Computed elastic constant C11, elastic constant C13, elastic constant C44 and phonon-limited resistivity at 300 K of selected crystals that contain aluminium

We calculated the elastic constant C11, elastic constant C13, elastic constant C44 and phonon-limited resistivity at 300 K of 13 crystals that contain aluminium with PBEsol, using the unnamed plane-wave code. The results are collected in the table.

| crystal | C11 (GPa) | C13 (GPa) | C44 (GPa) | resistivity from phonons at 300 K (μΩ cm) |
|---|---|---|---|---|
| Al2CuAg (P3m1) | 146.8 | 78 | 33 | 9 |
| TiAlCu (I4mm) | 182.5 | 111 | 112 | 23 |
| Zr3Al3Cu2Pt (P-62m) | 227.3 | 112 | 103 | 55 |
| AlCo2W (P4/mmm) | 463.4 | 172 | 184 | 9 |
| Al4Pt (I4/mmm) | 161.7 | 67 | 47 | 8 |
| ZrAl2W3C2 (P3m1) | 336.1 | 148 | 150 | 26 |
| Al3Rh2Ru (P4/mmm) | 376.5 | 134 | 121 | 5 |
| Nb3AlCu2 (P4/mmm) | 278.7 | 129 | 116 | 18 |
| Zr4AlSiN2 (P-6m2) | 270.2 | 118 | 124 | 31 |
| Al6Ru (R-3) | 220.0 | 68 | 76 | 20 |
| Ti2TaAl5 (P4/mmm) | 196.8 | 71 | 101 | 21 |
| NbAl5Co4 (P4/mmm) | 310.0 | 131 | 144 | 11 |
| AlCu2Ag (P4mm) | 152.6 | 129 | 82 | 6 |

No crystal in the table exceeds the phonon-limited resistivity at 300 K of Zr3Al3Cu2Pt, which is 55 μΩ cm, and none falls below that of Al3Rh2Ru, which is 5 μΩ cm. Sorting the crystals by phonon-limited resistivity at 300 K does not bring the elastic constant C44 into any recognisable order. Averaged over the 3 crystals that contain zirconium, the phonon-limited resistivity at 300 K is 37 μΩ cm. The remaining crystals give a mean of 13 μΩ cm.